The mean nearest-neighbour distance, band gap and density shown here for 14 crystals that contain gallium were not measured but calculated, with r2SCAN+rVV10 as implemented in VASP 6.6.1. The mean atomic mass given in the table was not a result of the calculations but followed directly from the chemical formula.

| crystal | mean nearest-neighbour distance (Å) | band gap (eV) | mean atomic mass (u) | density (g/cm³) |
|---|---|---|---|---|
| YAl4GaN6 (P3m1) | 1.920 | 2.95 | 29.22 | 4.167 |
| ScGaN2 (R3m) | 1.990 | 2.49 | 35.67 | 4.584 |
| YScGaN3 (Imm2) | 2.199 | 1.33 | 40.93 | 5.705 |
| Al2Ga2SbN3 (Cm) | 1.985 | 0.00 | 44.65 | 4.480 |
| AlGaSbN (P3m1) | 2.100 | 0.00 | 58.12 | 5.151 |
| GaInS2 (P-6m2) | 2.430 | 1.50 | 62.17 | 4.332 |
| GaSb2P3 (P-6m2) | 2.588 | 0.00 | 67.69 | 4.557 |
| Ga2InSbP2 (P3m1) | 2.466 | 0.00 | 73.00 | 4.940 |
| Ga2SiTe (P3m1) | 2.474 | 0.00 | 73.78 | 4.809 |
| GaAuO2 (P4mm) | 2.121 | 0.00 | 74.67 | 8.957 |
| GaInSe2 (P-6m2) | 2.541 | 0.99 | 85.62 | 5.261 |
| GaIn7WSe7 (P3m1) | 2.601 | 0.00 | 100.63 | 6.068 |
| GaInSb2 (P3m1) | 2.700 | 0.00 | 107.02 | 5.611 |
| Ga2Pb2Te5 (P-3m1) | 2.969 | 0.00 | 132.43 | 7.295 |

Crystals with a higher density generally also had a higher mean atomic mass. This did not hold for YScGaN3 and Ga2SiTe. The density of YScGaN3, 5.705 g/cm³, exceeded that of Ga2SiTe, 4.809 g/cm³, but the mean atomic mass of YScGaN3 was lower, at 40.93 u against 73.78 u. The lower density of Ga2SiTe despite its heavier atoms followed from their larger volume per atom: 25.48 Å³ for Ga2SiTe and 11.91 Å³ for YScGaN3. For YScGaN3 and GaInSb2, the density nearly coincided (5.705 g/cm³ against 5.611 g/cm³), but the mean atomic mass did not (40.93 u against 107.02 u).